Let's look at 15 crystals of space group Amm2. We use the unnamed code with HSE06 to calculate their density and mean nearest-neighbour distance, and the table sums them up. We work out the mean atomic mass from the formula, so it isn't a result of the calculations.

\begin{tabular}{lrrr}
\hline
crystal & density (g/cm³) & mean atomic mass (u) & mean nearest-neighbour distance (Å) \\
\hline
GaAl3N4 & 3.88 & 25.8 & 1.8760 \\
ScAl3N4 & 3.21 & 22.7 & 1.8957 \\
SrNb6O16 & 5.09 & 39.2 & 1.9479 \\
BaNb6O16 & 5.26 & 41.3 & 1.9527 \\
Sc3AlN4 & 3.28 & 27.2 & 1.9946 \\
BaTiO3 & 5.98 & 46.6 & 2.0469 \\
Ta5V3N8 & 12.43 & 73.1 & 2.1319 \\
Ta2WMoN4 & 14.04 & 87.2 & 2.1834 \\
Ta5Nb3N8 & 12.83 & 81.0 & 2.1936 \\
ZrHfTiAlN & 7.49 & 71.7 & 2.2962 \\
Nb6PbS16 & 4.06 & 55.5 & 2.3622 \\
AlWSe3S & 6.11 & 80.0 & 2.3824 \\
V3Rh5 & 10.51 & 83.4 & 2.6025 \\
WMoSiGe3 & 10.05 & 87.6 & 2.6290 \\
TiAl4Mo & 4.57 & 42.0 & 2.6395 \\
\hline
\end{tabular}

When the density goes up, the mean atomic mass mostly goes up with it. Compare BaNb6O16 with Nb6PbS16. With 5.26 g/cm³ against 4.06 g/cm³, BaNb6O16 has the higher density, yet its mean atomic mass of 41.3 u comes out lower than the 55.5 u we find for Nb6PbS16.

Why is Nb6PbS16 less dense than BaNb6O16 when its atoms are heavier? It comes down to room. The volume per atom of Nb6PbS16 is 22.73 Å³, while that of BaNb6O16 is 13.04 Å³, and density is mass over volume per atom. Averaging the density over the 3 crystals that contain tantalum gives 13.10 g/cm³. Over the remaining crystals it gives 5.79 g/cm³. Of all these crystals, ScAl3N4 shows the lowest density at 3.21 g/cm³, while Ta2WMoN4 reaches 14.04 g/cm³, the highest density here.